### Crystals that contain lutetium: band gaps from calculation

For 8 crystals that contain lutetium, the band gaps were computed with rSCAN in VASP 6.6.1, and the results appear in the table. The atomic positions and cells came from an earlier relaxation with PBEsol. The column of mean atomic masses derived from the formulas, not from the calculations.

| crystal | structure | mean atomic mass (u) | band gap (eV) |
|---|---|---|---|
| LuRu | CsCl type | 138.0 | 0.000 |
| LuPt5 | P6/mmm | 191.7 | 0.000 |
| LuTiRu2 | Heusler | 106.2 | 0.000 |
| K2LuCuI6 | Fm-3m | 107.8 | 1.849 |
| CsLuS2 | P6_3/mmc | 93.0 | 2.521 |
| Lu2S3 | R-3c | 89.2 | 2.796 |
| LaLuO3 | P2_1/m | 72.4 | 4.346 |
| Lu2Si2O7 | Fd-3m | 47.1 | 5.727 |

Where the mean atomic mass was higher, the band gap was usually smaller. Not every pair followed this tendency. K2LuCuI6 had the higher mean atomic mass (107.8 u against 106.2 u for LuTiRu2), yet its band gap was larger: 1.849 eV against 0.000 eV.